Calculations with PBE in VASP provide the volume per atom, formation energy and maximum atomic spin moment of the 12 crystals that contain calcium gathered in the table below. The mean atomic mass is listed alongside the calculated values, although it follows simply from the composition given by the formula.

```
crystal      structure  mean atomic mass (u)  volume per atom (Å³)  formation energy (eV/atom)  max. spin moment of an atom (μB)
Ca4Fe3C5          C2/m                  32.3                 16.04                       0.000                               1.8
Ca4Fe2NiC5        C2/m                  32.6                 16.03                      -0.037                               1.7
CaCdFe4O8          R3m                  36.0                 11.90                      -1.413                               3.5
Ca2Ni3Si2         Pmma                  44.6                 17.40                      -0.556                               0.0
Ca2Cr2Rh3C4       Fmmm                  49.2                 12.57                      -0.081                               0.0
Ca3Cr4Ga4        I-43m                  55.2                 20.75                       0.007                               0.0
Ca5Fe17Ge8        Amm2                  57.7                 15.99                      -0.139                               2.4
Ca2Ga3Co          Fmmm                  58.0                 20.90                      -0.325                               0.5
Ca2NiGe3          Pnnm                  59.5                 20.64                      -0.501                               0.0
Ca3Co8Sb4        Fm-3m                  71.9                 16.97                      -0.153                               1.1
CaTiBePb2       P4/nmm                 102.3                 23.71                       0.030                               1.0
CaMnPb2         I4/mmm                 127.4                 27.07                      -0.034                               3.7
```

The volumes per atom range from 11.90 Å³ for CaCdFe4O8 up to 27.07 Å³ for CaMnPb2. The mean atomic mass broadly follows the volume per atom, so that crystals whose volume per atom is larger tend to have a mean atomic mass that is higher too. A departure from this tendency is seen for Ca4Fe3C5 and Ca2Cr2Rh3C4. Of the two, Ca4Fe3C5 has the larger volume per atom, 16.04 Å³ compared with 12.57 Å³, whereas its mean atomic mass, 32.3 u, is lower than the 49.2 u of Ca2Cr2Rh3C4.